We calculate the electron affinity and band gap of 9 films that contain gallium with PBEsol+D3(BJ), using GPAW, and collect the results below. We relax all structures with PBEsol before these calculations.

| crystal | crystal structure | film | electron affinity (eV) | band gap (eV) |
|---|---|---|---|---|
| AlGaSbP(11-20) | P3m1 | 16.4 Å | 4.19 | 0.4 |
| AlGa2SbAs2(010) | Imm2 | 10.3 Å | 4.31 | 0.5 |
| GaSb(10-10) | wurtzite | 7.5 Å | 3.91 | 0.6 |
| AlGaSbAs(11-20) | R3m | 8.4 Å | 4.14 | 0.8 |
| Al2GaAsP2(010) | Imm2 | 17.6 Å | 4.46 | 0.9 |
| Ga2AsP(11-20) | P3m1 | 5.9 Å | 4.54 | 0.9 |
| GaInO3(10-10) | P6_3/mmc | 11.5 Å | 5.10 | 1.0 |
| GaInP2(11-20) | R3m | 8.0 Å | 4.08 | 1.3 |
| GaN(10-10) | wurtzite | 8.3 Å | 4.04 | 1.7 |

At 1.7 eV, the band gap of GaN(10-10) is the largest in the set. AlGaSbP(11-20) has the smallest, 0.4 eV. The electron affinity gives no useful indication of the band gap here.